**A table of band gaps for crystals that contain magnesium**

We begin with a table of 16 crystals that contain magnesium and their band gaps. The values come from calculations with LDA, carried out in ABINIT 10.8.3. Before these calculations, the structures had been relaxed with another method, PBEsol. The column with the mean atomic mass is not calculated. Its values follow from the formula of each crystal.

| crystal | band gap (eV) | mean atomic mass (u) |
|---|---|---|
| MgO (rock salt) | 4.660 | 20.2 |
| Mg2HfSnO6 (R3) | 3.376 | 44.2 |
| MgWO4 (P2/c) | 3.277 | 45.4 |
| Mg2ZnO3 (P-3m1) | 3.137 | 27.0 |
| Mg6WSeO12 (R-3) | 2.689 | 30.0 |
| Mg2SeS (P3m1) | 2.616 | 39.9 |
| SrMgTi2O6 (I-42m) | 2.240 | 30.4 |
| SrMg2N2 (P-3m1) | 1.866 | 32.8 |
| SrMg2Sb2 (P-3m1) | 0.875 | 76.0 |
| Mg2ZrTiO6 (P4/mmm) | 0.582 | 28.4 |
| MgMn (CsCl type) | 0.000 | 39.6 |
| MgZn2Ag (Heusler) | 0.000 | 65.7 |
| MgHg2O3 (Cmc2_1) | 0.000 | 78.9 |
| MgHgO2 (P-4m2) | 0.000 | 64.2 |
| MgCuO2 (P-4m2) | 0.000 | 30.0 |
| MgB2 (P6/mmm) | 0.000 | 15.3 |

A similar mean atomic mass does not mean a similar band gap. Mg2SeS (39.9 u) and MgMn (39.6 u) show this, with band gaps of 2.616 eV and 0.000 eV. Knowing the mean atomic mass of a crystal here tells us little about its band gap. Measured band gaps are usually larger than those calculated with LDA.